**Table: volume per atom and density for crystals of space group P2/m**

In this table you will find 14 crystals of space group P2/m. I computed their volume per atom and density with WC, running SIESTA. I have included the mean atomic mass, but it was not calculated in the same sense as the other columns. It comes from the formula alone.

| crystal | volume per atom (Å³) | mean atomic mass (u) | density (g/cm³) |
|---|---|---|---|
| YSc2InN4 | 12.433 | 43.71 | 5.84 |
| TiNb2MoN4 | 10.255 | 48.21 | 7.81 |
| TiNb7N8 | 10.504 | 50.64 | 8.01 |
| ScCdS2Cl | 22.208 | 51.39 | 3.84 |
| Cu7AgO4 | 12.976 | 51.39 | 6.58 |
| ZrNb7N8 | 10.806 | 53.35 | 8.20 |
| NbMo3N4 | 10.107 | 54.60 | 8.97 |
| RbKBi2F8 | 17.372 | 57.88 | 5.53 |
| HfNb7N8 | 10.769 | 58.81 | 9.07 |
| HfNb2MoN4 | 10.765 | 64.53 | 9.95 |
| BaLaSi4 | 22.856 | 64.76 | 4.71 |
| HfMo3N4 | 10.326 | 65.30 | 10.50 |
| CsRbBi2F8 | 18.504 | 65.69 | 5.90 |
| FeRuTe4 | 21.996 | 111.22 | 8.40 |

Where the density is higher, the volume per atom is mostly smaller. Compare HfNb7N8 and TiNb2MoN4. The density is 9.07 g/cm³ for HfNb7N8 and 7.81 g/cm³ for TiNb2MoN4, the volume per atom 10.769 Å³ and 10.255 Å³. Here the crystal with the higher density has the larger volume per atom, contrary to the trend. For HfNb7N8 the volume per atom is larger than for TiNb2MoN4, yet the density is higher. I attribute this to the heavier atoms of HfNb7N8: 58.81 u on average, compared with 48.21 u. Here is another case that does not fit. Compared with YSc2InN4, FeRuTe4 has the higher density, 8.40 g/cm³ against 5.84 g/cm³, and still its volume per atom is larger: 21.996 Å³ as opposed to 12.433 Å³. I find FeRuTe4 denser than YSc2InN4 even though its atoms take up more room. This follows entirely from the mean atomic mass, which is 111.22 u for FeRuTe4 and 43.71 u for YSc2InN4. I would single out YSc2InN4 and CsRbBi2F8: close in density (5.84 g/cm³, 5.90 g/cm³), clearly apart in volume per atom (12.433 Å³, 18.504 Å³).